**Results for crystals that contain phosphorus: density and volume per atom**

For 11 crystals that contain phosphorus, the table gives the density and volume per atom. These are calculated values, obtained with PBE+D3(BJ) in SIESTA. The mean atomic mass is included for reference and follows from the formula, not from any calculation.

```
crystal	structure	density (g/cm³)	mean atomic mass (u)	volume per atom (Å³)
GaInAsP	I2_12_12_1	4.93	72.61	24.5
BPO4	I-4	2.89	17.63	10.1
Al7SbAs2P4	Cm	3.11	41.74	22.3
Ga8SbP7	Cm	4.32	56.02	21.5
AlP	zinc blende	2.35	28.98	20.5
GaAlP2	P-4m2	3.21	39.66	20.5
Al3BP4	P-43m	2.48	26.96	18.1
Na6BiP	R-3m	3.37	47.24	23.3
AlGa3In2P6	P3m1	4.03	54.30	22.4
BP	zinc blende	2.96	20.89	11.7
Al6SbAsP4	Cm	3.01	40.21	22.1
```

The volume per atom spans from 10.1 Å³ for BPO4 to 24.5 Å³ for GaInAsP. The mean atomic mass and the volume per atom tend to move in the same direction here, so crystals with a higher mean atomic mass generally have a larger volume per atom. Compare Ga8SbP7 and Al7SbAs2P4. The mean atomic mass is higher for Ga8SbP7 (56.02 u against 41.74 u), but the volume per atom of Ga8SbP7 is smaller (21.5 Å³ against 22.3 Å³), contrary to the trend.